The table below lists the density, bulk modulus and formation energy of 10 crystals that contain tungsten, as calculated with PET-OMAD-S in UPET 0.3.1. Unlike the other columns, the mean atomic mass is obtained directly from the composition.

```
crystal    structure  density (g/cm³)  bulk modulus (GPa)  mean atomic mass (u)  formation energy (eV/atom)
Ti2WMoSi4       Pmm2             7.08              176.91                 60.98                     -0.4217
TaAl6W          C2/m             7.21              136.61                 65.84                     -0.2240
TaNbW2Si8       Cmmm             8.64              189.82                 72.18                     -0.4835
HfWS4           Imma             7.17               60.10                 81.76                     -1.0203
HfWMoC3         P3m1            12.63              289.52                 82.39                     -0.2833
HfW2N3         P-3m1            15.65              354.66                 98.03                     -0.5978
TaWMo3As5       P3m1            10.65              187.60                102.72                     -0.2671
ZrNbW           Imma            10.81              165.34                122.66                     -0.0266
PtWSi           Pnma            15.74              248.67                135.67                     -0.3279
TaW14Mo        I-42m            18.45              293.75                178.17                      0.0900
```

The lowest bulk modulus was calculated for HfWS4, 60.10 GPa, whereas HfW2N3 reaches the highest bulk modulus in the set, 354.66 GPa. In general, the bulk modulus is higher where the density is higher. This does not hold for TaAl6W compared with Ti2WMoSi4. With a higher density, 7.21 g/cm³ versus 7.08 g/cm³, TaAl6W nonetheless has a lower bulk modulus, 136.61 GPa versus 176.91 GPa.